Table of change in volume per atom and distance to the site's neighbours for point defects in crystals that contain silicon

This table covers 9 point defects in crystals that contain silicon. Listed are change in volume per atom and distance to the site's neighbours, calculated at the PBEsol level with VASP 6.6.1.

\begin{tabular}{lrrrr}
\hline
crystal & crystal structure & defect & change in volume (\%) & mean distance to neighbours (Å) \\
\hline
ZnSiN2 & R3m & 14.3\% B & -3.15 & 1.4303 \\
CaSi2 & R-3m & 12.5\% Sc & -2.74 & 2.9152 \\
MoSiC2 & P3m1 & Sb-doped, cell of 48 atoms & 1.59 & 2.0908 \\
BaSi2 & P6/mmm & As-doped, cell of 36 atoms & 1.79 & 2.5380 \\
Co3NiSi8 & I4/mmm & 12.5\% Ge & 1.81 & 2.3512 \\
Si5GeN8 & I-4 & 12.5\% C & 2.20 & 1.8316 \\
Mg8SiGe3 & Pm-3m & Bi-doped, cell of 24 atoms & 3.05 & 2.9430 \\
SiC & wurtzite & Sb-doped, cell of 48 atoms & 4.29 & 2.3538 \\
MoSi2C3 & P3m1 & 25\% In & 7.74 & 2.1597 \\
\hline
\end{tabular}

Of all entries, Bi-doped Mg8SiGe3 shows the largest distance to the site's neighbours and ZnSiN2 with 14.3% B the smallest: 2.9430 Å against 1.4303 Å. No clear link between distance to the site's neighbours and change in volume per atom appears in these data.